The following table gives calculated values of the density and volume per atom for 14 crystals that contain platinum. All calculations were carried out with LDA in SIESTA 5.4.2.

```
crystal             density (g/cm³)  volume per atom (Å³)
Ni2PtRuSi4 (Pm)                8.52                12.812
Co3PtSiGe3 (Pm)                9.81                13.067
CuPt (R-3m)                   16.40                13.091
NiPtSi2 (Pmc2_1)               9.81                13.114
Pd3Pt2 (C2/m)                 16.42                14.350
Al3NiPt (P3m1)                 7.71                14.413
Pt3Ir (P4/mmm)                22.22                14.525
AgPt3 (Cu3Au type)            19.20                14.986
Pt4Si3Ge (Pm)                 12.91                15.074
Pt2Ge (Pnma)                  16.98                15.082
NbPtMo2S8 (P-6m2)              5.90                17.274
Pt2TeSe3 (P3m1)                9.89                21.125
PtTeSe (P3m1)                 10.24                21.716
HfPtTe4 (C2/m)                 9.10                26.888
```

Across these crystals, the density did not follow the volume per atom in any recognisable way. Density was obtained as the mean atomic mass in u divided by the volume per atom in Å³, multiplied by 1.6605 to give g/cm³.